Values of formation energies in crystals of space group Cm

This entry gives the calculated formation energies for 18 crystals of space group Cm, obtained with PBE in ABINIT 10.8.3. The formula of each crystal fixes its mean atomic mass, so this column is not a calculated result.

```
crystal       formation energy (eV/atom)  mean atomic mass (u)
B2PN                               −0.28                  16.7
AlB5P6                             −0.29                  22.2
YAlGa2N4                           −0.80                  38.9
Ti3Mo3C5                           −0.59                  44.7
Al4SbAsP2                          −0.44                  45.8
AlGa2In3N6                         −0.29                  49.6
Al3GaB2As6                         −0.16                  51.8
Al2Ga4As3P3                        −0.43                  54.2
Zr4HfTaNbN7                        −1.52                  65.4
Ga8As7P                            −0.36                  69.6
Ga4In4As3P5                        −0.29                  69.9
Mg2Cd6Se5S3                        −0.80                  75.9
In4AsP3                            −0.23                  78.4
MgZnCd6Se5S3                       −0.72                  78.4
Ga5In2As7                          −0.31                  78.8
TaNbSbPS2                          −0.63                  81.8
Cd2SeS                             −0.64                  84.0
Ga4Sb3As                           −0.18                  89.9
```

The mean atomic mass and the formation energy show no clear relation in this table. No crystal here exceeds Al3GaB2As6 in formation energy (−0.16 eV/atom), and none falls below Zr4HfTaNbN7 (−1.52 eV/atom).